A table of crystals that contain arsenic with their mean nearest-neighbour distances

The table covers 7 crystals that contain arsenic. Its columns give the mean nearest-neighbour distances, computed with GFN1-xTB in tblite 0.8.0. One column is different: the mean atomic mass is taken from the formula, not from the calculations.

| crystal | mean atomic mass (u) | mean nearest-neighbour distance (Å) |
|---|---|---|
| Ga4AsP3 (Amm2) | 56 | 2.4472 |
| AlGa3In4AsN7 (Pm) | 54 | 2.0907 |
| In5As3P2 (C2) | 86 | 2.5960 |
| GaAlAs2 (R-3m) | 62 | 2.5890 |
| In5As4N (I-4m2) | 89 | 2.5105 |
| Al5As2P2N (R3m) | 36 | 2.2656 |
| Al2In2As3N (R3m) | 65 | 2.3157 |

In5As3P2 has the largest mean nearest-neighbour distance in the table, at 2.5960 Å. AlGa3In4AsN7 has the smallest mean nearest-neighbour distance, at 2.0907 Å. Here mean nearest-neighbour distance and mean atomic mass mostly rise together. A larger mean nearest-neighbour distance usually comes with a higher mean atomic mass. Compare Ga4AsP3 and Al2In2As3N. Ga4AsP3 has the larger mean nearest-neighbour distance, 2.4472 Å against 2.3157 Å. But its mean atomic mass, 56 u, is lower than the 65 u of Al2In2As3N.